### Data on crystals that contain mercury: volume per atom and maximum zone-centre phonon frequency without LO shift

Below are the volume per atom and maximum zone-centre phonon frequency without LO shift of 13 crystals that contain mercury. All values come from SevenNet-l3i5 calculations run in SevenNet.

```
crystal,structure,volume per atom (Å³),"max. phonon at Γ, no LO shift (cm⁻¹)"
Hg6Sb3As,R-3m,32.3,90.70
HgZnTe2,P3m1,33.2,148.72
Hg2TeSe,R3m,34.0,149.95
ZnCdHgTe3,Imm2,34.2,164.36
Ca3Hg2,P4/mbm,30.9,165.29
CaMg2HgTe4,R3m,29.2,212.22
HgPbS2,R-3m,24.3,238.59
Mn2Co4HgGe,R-3m,12.5,284.86
ZnHgS2,Cm,23.5,291.43
CaHgF4,Cmmm,17.1,408.24
Be4HgTe5,I-4m2,25.3,462.42
Mg3HgF8,C2/m,12.7,467.76
Ca2MgCd2HgO6,Cm,15.8,483.22
```

The largest volume per atom in the table belongs to ZnCdHgTe3, at 34.2 Å³, and the smallest to Mn2Co4HgGe, at 12.5 Å³. Where the maximum zone-centre phonon frequency without LO shift is higher, the volume per atom is mostly smaller. ZnCdHgTe3 departs from this pattern relative to Hg6Sb3As. Its maximum zone-centre phonon frequency without LO shift is higher, 164.36 cm⁻¹ against 90.70 cm⁻¹, while its volume per atom is larger, 34.2 Å³ against 32.3 Å³.